This table lists the shear modulus and longitudinal speed of sound of 10 crystals of space group P4/mmm that contain nitrogen, which I calculated with PET-OMAD-S in UPET. Unlike the other columns, the mean atomic mass needs no calculation beyond the formula.

| crystal | shear modulus (GPa) | longitudinal speed of sound (km/s) | mean atomic mass (u) |
|---|---|---|---|
| BaCa2BiN | 37.1 | 4.17 | 88.1 |
| HfTaCN | 152.4 | 5.76 | 96.4 |
| HfMoN2 | 136.9 | 6.52 | 75.6 |
| Nb2SiN | 82.4 | 6.68 | 57.0 |
| LuTiN2 | 179.0 | 6.79 | 62.7 |
| TaNbN2 | 154.5 | 6.83 | 75.5 |
| ZrMoN2 | 127.0 | 7.41 | 53.8 |
| Nb4CN3 | 150.2 | 7.80 | 53.2 |
| TiMoN2 | 116.1 | 7.80 | 43.0 |
| ScAlN2 | 173.7 | 10.23 | 25.0 |

Crystals with a higher mean atomic mass mostly have a lower longitudinal speed of sound. TaNbN2 has a higher mean atomic mass than Nb2SiN (75.5 u against 57.0 u), yet its longitudinal speed of sound is higher (6.83 km/s against 6.68 km/s). I see a steady fall of the longitudinal speed of sound along TiMoN2 7.80 km/s, ZrMoN2 7.41 km/s, HfMoN2 6.52 km/s, where a single element moves down a group. Of all the crystals here, ScAlN2 has the highest longitudinal speed of sound (10.23 km/s) and BaCa2BiN the lowest longitudinal speed of sound (4.17 km/s).